**Net spin moment per atom outside the frozen 4f shells and lattice parameter c of crystals of space group Immm that contain rhenium**

Below are the net spin moment per atom outside the frozen 4f shells and lattice parameter c of 8 crystals of space group Immm that contain rhenium. They come from PBE calculations in VASP. The mean atomic mass is not a calculated result. It follows from the formula.

| crystal | mean atomic mass (u) | net moment per atom, without frozen 4f (μB) | c (Å) |
|---|---|---|---|
| ErFe10Re2 | 84.5 | 1.45 | 8.58 |
| SmFe10Re2 | 83.2 | 1.48 | 8.68 |
| HoFe10Re2 | 84.3 | 1.46 | 8.60 |
| TmFe10Re2 | 84.6 | 1.45 | 8.57 |
| DyFe10Re2 | 84.1 | 1.46 | 8.61 |
| NdFe10Re2 | 82.7 | 1.49 | 8.71 |
| PrFe6Ni4Re2 | 83.3 | 1.15 | 8.62 |
| TbFe10Re2 | 83.8 | 1.46 | 8.62 |

For lattice parameter c, NdFe10Re2 stands at the top with 8.71 Å. TmFe10Re2 stands at the bottom with 8.57 Å. The mean atomic mass largely runs against the lattice parameter c. Crystals with a larger lattice parameter c mostly show a lower mean atomic mass.